On the formation energy and minimum direct gap of crystals of space group R3m that contain nitrogen

We calculated the formation energy and minimum direct gap of 16 crystals of space group R3m that contain nitrogen with PBEsol, using VASP, and the results are given below.

| crystal | formation energy (eV/atom) | minimum direct gap (eV) |
|---|---|---|
| Y2ScGaN4 | -1.43 | 1.30 |
| Al5Ga2N7 | -1.24 | 2.96 |
| Y5Ga2N7 | -1.16 | 1.19 |
| ScAl2Ga2N5 | -1.14 | 2.58 |
| CaScGaN2 | -1.13 | 1.73 |
| Y2Al2GaN5 | -1.13 | 2.07 |
| YScGa2N4 | -1.00 | 1.04 |
| YAl2InN4 | -0.92 | 1.84 |
| AlGaB2N4 | -0.85 | 3.56 |
| Si2GeN4 | -0.83 | 2.59 |
| ScBN2 | -0.79 | 2.56 |
| Al4P3N | -0.56 | 0.36 |
| MgGeN2 | -0.49 | 0.20 |
| HfSiGe4N8 | -0.49 | 1.89 |
| Ge2SiN4 | -0.45 | 1.90 |
| LiCSN | -0.35 | 4.81 |

The values showed no evident connection between minimum direct gap and formation energy.